Below are the change in volume per atom, distance to the site's neighbours and substitution energy of 15 bismuth-doped crystals, all calculated with r2SCAN+D3(BJ) in VASP.

\begin{tabular}{lrrrrr}
\hline
crystal & crystal structure & defect & change in volume (\%) & mean distance to neighbours (Å) & substitution energy (eV) \\
\hline
HfTaSnSe6 & P3m1 & Bi-doped, cell of 36 atoms & 1.102 & 2.795 & 1.188 \\
TaSe2 & R3m & Bi-doped, cell of 24 atoms & 0.923 & 2.957 & 1.866 \\
GaInSe2 & P3m1 & Bi-doped, cell of 32 atoms & 1.461 & 2.904 & 2.276 \\
TiSnSe4 & P2/m & Bi-doped, cell of 24 atoms & 7.320 & 2.857 & 0.641 \\
PtTe2 & CdI2 type & Bi-doped, cell of 27 atoms & 0.314 & 2.786 & 0.023 \\
InSe & P-6m2 & Bi-doped, cell of 32 atoms & 1.227 & 2.862 & 2.267 \\
NbSe2 & P-6m2 & Bi-doped, cell of 36 atoms & 0.613 & 3.076 & 2.049 \\
GaInTeSe & R3m & Bi-doped, cell of 28 atoms & -0.406 & 2.688 & 1.452 \\
PtSe2 & CdI2 type & Bi-doped, cell of 27 atoms & 6.546 & 2.777 & 1.407 \\
GaIn3Te2Se2 & P3m1 & Bi-doped, cell of 32 atoms & -0.362 & 2.905 & 1.473 \\
Ga3InSe4 & P3m1 & Bi-doped, cell of 32 atoms & 1.113 & 2.692 & 2.285 \\
MoSe2 & P6\_3/mmc & Bi-doped, cell of 24 atoms & 5.154 & 2.742 & 5.386 \\
MoSnS4 & P-6m2 & Bi-doped, cell of 24 atoms & 1.351 & 2.649 & 1.591 \\
GeSn2Se6 & P-3m1 & Bi-doped, cell of 36 atoms & 0.949 & 2.807 & 1.136 \\
ZrTe2 & CdI2 type & Bi-doped, cell of 27 atoms & -0.965 & 2.991 & 1.682 \\
\hline
\end{tabular}

In terms of substitution energy, the range runs from 0.023 eV for Bi-doped PtTe2 up to 5.386 eV for Bi-doped MoSe2. As far as this table goes, knowing the change in volume per atom tells you little about the substitution energy. All defects here are neutral. Their energies refer to atoms exchanged with the pure elements.